Maximum atomic spin moment and formation energy across crystals of space group P4_2nm that contain oxygen

Here we turn to 9 crystals of space group P4_2nm that contain oxygen. Their maximum atomic spin moment and formation energy, as calculated with PBE+U in VASP, are listed in the table that follows.

| crystal | max. spin moment of an atom (μB) | formation energy (eV/atom) |
|---|---|---|
| Na2Zn2Ni4O7 | 1.8 | -1.309 |
| VCoBiO6 | 3.1 | -1.654 |
| VCoTeO6 | 2.7 | -1.823 |
| VFeRuO6 | 4.2 | -1.837 |
| VMnBiO6 | 3.8 | -1.871 |
| VCrFeO6 | 4.3 | -1.998 |
| MnCrSbO6 | 3.1 | -2.002 |
| VFeSbO6 | 4.3 | -2.061 |
| NbVInO6 | 1.0 | -2.531 |

For these crystals, knowing the formation energy tells us little about the maximum atomic spin moment, since the two are not clearly related here. Splitting the table into the 3 crystals that contain iron and those that do not, we find mean values of the maximum atomic spin moment of 4.3 μB and 2.6 μB respectively. The crystals VCoTeO6 and VFeRuO6 have nearly the same formation energy, -1.823 eV/atom and -1.837 eV/atom, yet their maximum atomic spin moment differs clearly, at 2.7 μB for VCoTeO6 and 4.2 μB for VFeRuO6. These calculations do not show whether each crystal here can be made, and a few of them exist only on paper.